The table below gives the surface energy, mean nearest-neighbour distance, minimum direct gap and ionisation energy of 7 films with (010) faces that contain germanium. All values were obtained from r2SCAN calculations carried out in VASP.

<table>
<tr><th>crystal</th><th>crystal structure</th><th>film</th><th>surface energy (J/m²)</th><th>mean nearest-neighbour distance (Å)</th><th>minimum direct gap (eV)</th><th>ionisation energy (eV)</th></tr>
<tr><td>Ge2BiSbTe5(010)</td><td>Cm</td><td>9.1 Å</td><td>0.203</td><td>2.7844</td><td>0.21</td><td>4.7</td></tr>
<tr><td>Ge2TeSe(010)</td><td>Cm</td><td>4.0 Å</td><td>0.226</td><td>2.5906</td><td>1.36</td><td>5.1</td></tr>
<tr><td>Ca2Ge(010)</td><td>Pnma</td><td>9.6 Å</td><td>0.815</td><td>2.9464</td><td>0.32</td><td>2.9</td></tr>
<tr><td>GeSnN2(010)</td><td>Ima2</td><td>11.5 Å</td><td>1.189</td><td>1.9211</td><td>1.27</td><td>4.5</td></tr>
<tr><td>ZrGeO4(010)</td><td>P2_1/c</td><td>7.0 Å</td><td>1.248</td><td>1.8707</td><td>3.37</td><td>7.7</td></tr>
<tr><td>Sc2HfGeO7(010)</td><td>Cm</td><td>4.4 Å</td><td>1.414</td><td>1.8724</td><td>3.87</td><td>6.0</td></tr>
<tr><td>Ge2SiN4(010)</td><td>P2_1/m</td><td>7.6 Å</td><td>2.494</td><td>1.7354</td><td>1.32</td><td>6.1</td></tr>
</table>

At 2.9464 Å, the mean nearest-neighbour distance of Ca2Ge(010) is the largest in the set. The smallest value, 1.7354 Å, belongs to Ge2SiN4(010). A higher surface energy is, on the whole, accompanied by a smaller mean nearest-neighbour distance. This tendency is not without exceptions. Ca2Ge(010) has a higher surface energy than Ge2BiSbTe5(010) (0.815 J/m² against 0.203 J/m²), yet its mean nearest-neighbour distance is larger (2.9464 Å against 2.7844 Å).